### Calculated maximum shift of a host atom, outward shift of the neighbours, defect formation energy and density of states near the Fermi level of point defects in crystals that contain calcium

Here we collect 9 point defects in crystals that contain calcium. For each one the table gives the maximum shift of a host atom, outward shift of the neighbours, defect formation energy and density of states near the Fermi level, calculated with r2SCAN using VASP 6.6.1.

\begin{tabular}{lrrrrrr}
\hline
crystal & crystal structure & defect & max. shift of a host atom (Å) & mean outward shift of neighbours (Å) & defect formation energy (eV) & DOS within 0.4 eV of the Fermi level (states/eV per atom) \\
\hline
Ba3Ca & P6\_3/mmc & Ba vacancy, cell of 23 atoms & 0.3 & -0.04 & 1.13 & 1.689 \\
Ca2Cu6P5 & I4/mmm & P vacancy (site 1 of 3), cell of 25 atoms & 0.2 & 0.05 & 1.71 & 0.216 \\
CaCuP & P6\_3/mmc & Cu-on-P antisite, cell of 24 atoms & 0.1 & 0.10 & 3.53 & 0.216 \\
Ca6SiBiN2 & Fm-3m & Bi-on-Si antisite, cell of 40 atoms & 0.1 & 0.05 & -2.53 & 0.380 \\
CaRh2B2 & Fddd & B vacancy, cell of 29 atoms & 0.1 & -0.02 & 1.74 & 0.233 \\
CaN2 & I4/mmm & N vacancy, cell of 23 atoms & 0.4 & -0.39 & 0.28 & 0.458 \\
CaPdPb & P-62m & Ca-on-Pd antisite (next to 6 Ca and 3 Pb), cell of 27 atoms & 0.5 & 0.18 & 1.91 & 0.428 \\
Ca2Pd3Ge & R-3m & Ca-on-Ge antisite, cell of 24 atoms & 0.1 & 0.10 & 2.58 & 0.426 \\
CaCd3O4 & P4/mmm & Cd vacancy (site 2 of 2), cell of 31 atoms & 0.2 & 0.16 & 4.90 & 0.442 \\
\hline
\end{tabular}

- Among these crystals, the Ca-on-Pd antisite in CaPdPb has the largest outward shift of the neighbours (0.18 Å) and the N vacancy in CaN2 the smallest (−0.39 Å).
- On the whole, a higher defect formation energy goes with a larger outward shift of the neighbours in this table. Expect some exceptions.
- The tendency does not hold for the Ba vacancy in Ba3Ca and the Bi-on-Si antisite in Ca6SiBiN2. The defect formation energy of the Ba vacancy in Ba3Ca is 1.13 eV and that of the Bi-on-Si antisite in Ca6SiBiN2 is −2.53 eV, but the outward shift of the neighbours of the Ba vacancy in Ba3Ca (−0.04 Å) is smaller than that of the Bi-on-Si antisite in Ca6SiBiN2 (0.05 Å).

These are neutral defects. Atoms removed or added are exchanged with the pure elements, and the energies refer to that.